The calculations used MACE-MPA-0 as implemented in MACE. They were carried out for 8 point defects in crystals that contain strontium. The table gives the resulting distance to the site's neighbours and change in volume per atom.

```json
[
  {"crystal": "SrCrO2", "crystal structure": "P4/mmm", "defect": "Au-doped, cell of 32 atoms", "mean distance to neighbours (Å)": 2.141, "change in volume (%)": 1.0},
  {"crystal": "BaSr", "crystal structure": "CsCl type", "defect": "Na-doped, cell of 32 atoms", "mean distance to neighbours (Å)": 4.109, "change in volume (%)": -1.0},
  {"crystal": "SrI2", "crystal structure": "Pnma", "defect": "S-doped, cell of 24 atoms", "mean distance to neighbours (Å)": 2.862, "change in volume (%)": 0.6},
  {"crystal": "SrPd5", "crystal structure": "P6/mmm", "defect": "16.7% La", "mean distance to neighbours (Å)": 3.377, "change in volume (%)": 0.0},
  {"crystal": "Sr2Hf3O8", "crystal structure": "C2/m", "defect": "S-doped, cell of 26 atoms", "mean distance to neighbours (Å)": 2.510, "change in volume (%)": 2.8},
  {"crystal": "Ba2SrTi3O9", "crystal structure": "P4mm", "defect": "Nb-doped, cell of 30 atoms", "mean distance to neighbours (Å)": 2.034, "change in volume (%)": 1.5},
  {"crystal": "Sr3V2O8", "crystal structure": "R-3m", "defect": "12.5% Sn", "mean distance to neighbours (Å)": 1.955, "change in volume (%)": 1.4},
  {"crystal": "SrAl4", "crystal structure": "I4/mmm", "defect": "2.78% Ge", "mean distance to neighbours (Å)": 2.664, "change in volume (%)": -0.3}
]
```

The largest change in volume per atom in the table belongs to S-doped Sr2Hf3O8, with 2.8 %. The smallest belongs to Na-doped BaSr, with -1.0 %. In most pairs of crystals, the one with the larger change in volume per atom has the smaller distance to the site's neighbours. An exception appears with S-doped Sr2Hf3O8 and Sr3V2O8 with 12.5% Sn. With 2.8 %, S-doped Sr2Hf3O8 has the larger change in volume per atom, while Sr3V2O8 with 12.5% Sn has 1.4 %. The distance to the site's neighbours of S-doped Sr2Hf3O8, 2.510 Å, is larger than the 1.955 Å of Sr3V2O8 with 12.5% Sn. Split the table into the 4 crystals that contain oxygen and the others. The mean change in volume per atom is 1.7 % in the first group. It is -0.2 % in the second.